The following data cover 8 crystals of space group I-4. For each, the table gives the minimum optical phonon frequency, elastic constant C11 and elastic constant C44, calculated with PET-OMat-S in UPET.

| crystal | min. optical phonon at Γ (cm⁻¹) | C11 (GPa) | C44 (GPa) |
|---|---|---|---|
| TiSi4GeN8 | 142 | 322 | 152.3 |
| Sc2AlGaN4 | 220 | 212 | 94.5 |
| SnC5N8 | 144 | 132 | 65.6 |
| SrCdSn2P4 | 45 | 70 | 17.6 |
| AlCuSiSe4 | 72 | 63 | 36.1 |
| MgCu2SnTe4 | 48 | 56 | 23.2 |
| Zn2CdHgTe4 | 34 | 52 | 23.8 |
| LiIn2AgSe4 | 40 | 46 | 19.7 |

The elastic constant C44 and the minimum optical phonon frequency tend to go together here. Where the elastic constant C44 is higher, the minimum optical phonon frequency is mostly higher as well. Zn2CdHgTe4 and SrCdSn2P4 show an exception. The elastic constant C44 is higher for Zn2CdHgTe4 (23.8 GPa, against 17.6 GPa for SrCdSn2P4), yet the minimum optical phonon frequency of Zn2CdHgTe4 is lower: 34 cm⁻¹ against 45 cm⁻¹.